Computed Poisson's ratio, electronic permittivity and static permittivity, crystals that contain oxygen

The table below gives calculated Poisson's ratio, electronic permittivity and static permittivity for 9 crystals that contain oxygen, obtained with PBEsol as implemented in Quantum ESPRESSO 7.5. Please note that the mean atomic mass is fixed by the formula alone and is not one of the calculated quantities.

```
crystal  structure  Poisson's ratio  electronic relative permittivity  mean atomic mass (u)  static relative permittivity
BeO       wurtzite           0.2150                               3.1                    13                           7.1
SiO2      I4_1/amd           0.2274                               3.2                    20                           9.1
Si2N2O      Cmc2_1           0.2032                               3.4                    20                           6.3
ScAlO3         R3c           0.2665                               4.2                    24                          15.5
TiO2        P2_1/c           0.2794                               7.6                    27                          27.3
LiNbO3         R-3           0.3044                               4.5                    30                          21.9
LiNbO3         R3c           0.2600                               5.5                    30                          38.7
SnSiO4        Cmmm           0.2725                               4.1                    35                          13.2
NaReO4      I4_1/a           0.2967                               3.1                    46                           7.7
```

In most cases, the entries with a higher Poisson's ratio are also those with a higher mean atomic mass. TiO2 and LiNbO3 (R3c) go against this tendency. The Poisson's ratio of TiO2 is higher (0.2794 compared with 0.2600), but its mean atomic mass, at 27 u, is lower than the 30 u of LiNbO3 (R3c). LiNbO3 (R-3) has the highest Poisson's ratio of all entries, at 0.3044. At the other end is Si2N2O, with 0.2032. The mean Poisson's ratio is 0.2344 for the 3 crystals that contain silicon and 0.2703 for those that do not.